## Minimum optical phonon frequency and shear modulus of crystals that contain cobalt, calculated values

This brief covers 6 crystals that contain cobalt. Their minimum optical phonon frequency and shear modulus, as listed in the table, were calculated with MACE-MPA-0 in MACE.

<table>
<tr><th>crystal</th><th>min. optical phonon at Γ (cm⁻¹)</th><th>shear modulus (GPa)</th></tr>
<tr><td>CoNiRu2 (P-6m2)</td><td>106.64</td><td>124.0</td></tr>
<tr><td>VCoP2 (P6_3/mmc)</td><td>132.07</td><td>94.5</td></tr>
<tr><td>CoNi3Si2 (P2_1/m)</td><td>105.58</td><td>79.3</td></tr>
<tr><td>MgCo5O6 (Cm)</td><td>90.55</td><td>52.5</td></tr>
<tr><td>Co2AuSn (P4/mmm)</td><td>70.25</td><td>45.2</td></tr>
<tr><td>La2CoNiS6 (R-3)</td><td>81.34</td><td>21.2</td></tr>
</table>

- As a rule, though not without exception, the crystals with a higher minimum optical phonon frequency also show a higher shear modulus.
- VCoP2 and CoNiRu2 run against this tendency. The minimum optical phonon frequency of VCoP2 is higher (132.07 cm⁻¹ against 106.64 cm⁻¹), yet its shear modulus is lower (94.5 GPa against 124.0 GPa).
- Of all entries, the shear modulus is highest for CoNiRu2, at 124.0 GPa, and lowest for La2CoNiS6, at 21.2 GPa.
- CoNiRu2 and CoNi3Si2 have nearly the same minimum optical phonon frequency (106.64 cm⁻¹ and 105.58 cm⁻¹) but clearly different values of shear modulus (124.0 GPa and 79.3 GPa).